For 8 films with (100) faces that contain copper, the mean nearest-neighbour distance and work function were calculated with PBE using VASP. The results are tabulated below.

| crystal | crystal structure | film | mean nearest-neighbour distance (Å) | work function (eV) |
|---|---|---|---|---|
| Sr2CuO3(100) | Immm | 3.6 Å | 2.092 | 1.502 |
| LaCuSbO(100) | P4/nmm | 6.1 Å | 2.415 | 2.385 |
| BaNiCuAs2(100) | I-4m2 | 6.3 Å | 2.547 | 3.586 |
| Ti5Al2Cu3(100) | – | 8 Å, Al at the surface | 2.642 | 3.835 |
| Al4CuRu(100) | – | 13 Å, Ru at the surface | 2.585 | 4.447 |
| InCuAuPt3(100) | – | 9 Å, In at the surface | 2.688 | 4.544 |
| ZrCuSiAs(100) | P4/nmm | 5.5 Å | 2.544 | 4.564 |
| NiCuAgSn(100) | Pmn2_1 | 6.7 Å | 2.669 | 4.577 |

The largest mean nearest-neighbour distance in the table belonged to InCuAuPt3(100) (2.688 Å), the smallest to Sr2CuO3(100) (2.092 Å). The work function mostly rose with the mean nearest-neighbour distance across the table. Against this, Ti5Al2Cu3(100) had a larger mean nearest-neighbour distance than ZrCuSiAs(100) (2.642 Å and 2.544 Å), while its work function was smaller (3.835 eV and 4.564 eV).